We consider 9 crystals of three elements. Their formation energy, mean nearest-neighbour distance and density, given in the table, are results of PBEsol calculations carried out in VASP. The mean atomic mass is given for reference. It is determined by the formula rather than by the calculations.

| crystal | structure | mean atomic mass (u) | formation energy (eV/atom) | mean nearest-neighbour distance (Å) | density (g/cm³) |
|---|---|---|---|---|---|
| CoSnSb2 | R3m | 105 | 0.255 | 2.523 | 6.422 |
| Fe2CoNi | P3m1 | 57 | 0.064 | 2.364 | 9.559 |
| SiSeS | P1 | 46 | -0.529 | 2.193 | 3.262 |
| ZrHfO2 | P321 | 75 | -2.797 | 2.159 | 10.133 |
| Mn2CoO3 | Immm | 36 | -1.064 | 2.119 | 6.193 |
| HfWO4 | P2_1/c | 71 | -2.638 | 2.008 | 10.011 |
| HfTiO4 | Cmmm | 48 | -3.358 | 1.982 | 7.087 |
| NbSb3O10 | Cm | 44 | -1.657 | 1.966 | 5.231 |
| SnC3O8 | C2 | 24 | -1.121 | 1.426 | 4.146 |

Among these crystals, ZrHfO2 has the highest density and SiSeS the lowest. In most cases, the crystals whose mean atomic mass is higher are also those whose density is higher. One exception is CoSnSb2. Its mean atomic mass of 105 u exceeds the 57 u of Fe2CoNi, while its density, at 6.422 g/cm³, is lower than that of Fe2CoNi, at 9.559 g/cm³. Density is the mean atomic mass divided by the volume per atom. For CoSnSb2 the mean atomic mass is larger than for Fe2CoNi, but the volume per atom is also larger, 27.23 Å³ against 9.96 Å³, and by enough to make CoSnSb2 the less dense crystal. SiSeS and Mn2CoO3 provide another counterexample. With 46 u against 36 u, SiSeS has the higher mean atomic mass of the two, but its density, 3.262 g/cm³, is lower than the value of 6.193 g/cm³ for Mn2CoO3. SiSeS is the less dense of the two, although its atoms are heavier. The reason is that they take up more room: the volume per atom is 23.61 Å³ for SiSeS against 9.69 Å³ for Mn2CoO3. Since density is the mean atomic mass divided by the volume per atom, this accounts fully for the difference. If we separate the 3 crystals that contain hafnium from the rest, we find a mean density of 9.077 g/cm³ for them and of 5.802 g/cm³ for the others.